Films that contain iridium: density of states near the Fermi level and work function

Here we collect the density of states near the Fermi level and work function of 10 films that contain iridium. The values come from calculations with LDA, run in VASP. The crystal structures had been relaxed with r2SCAN before these calculations.

| crystal | crystal structure | film | DOS within 0.2 eV of the Fermi level (states/eV per atom) | work function (eV) |
|---|---|---|---|---|
| IrSi2(111) | fluorite | 13.1 Å | 0.47 | 5.1 |
| Ba2IrO4(001) | I4/mmm | 19.8 Å | 0.55 | 2.4 |
| CoIrSiGe(100) | P2_1 | 18.4 Å | 0.58 | 4.8 |
| In2Ir(110) | antifluorite | 4.5 Å | 0.60 | 4.5 |
| IrO2(101) | rutile | 7.7 Å | 0.61 | 5.6 |
| ZrIr2MoSi2(100) | Pmn2_1 | 7.6 Å | 0.75 | 4.8 |
| IrW(001) | Pmma | 4.8 Å | 0.96 | 5.4 |
| Ti2NiIrSi2(100) | Pmn2_1 | 5.6 Å | 1.08 | 4.8 |
| Zr2Ir(101) | I4/mcm | 4.3 Å | 1.32 | 3.9 |
| IrRu(11-20) | R-3m | 8.1 Å | 1.41 | 4.9 |

The density of states near the Fermi level ranges from 0.47 states/eV per atom for IrSi2(111) to 1.41 states/eV per atom for IrRu(11-20). The density of states near the Fermi level and the work function show no clear relation in this table.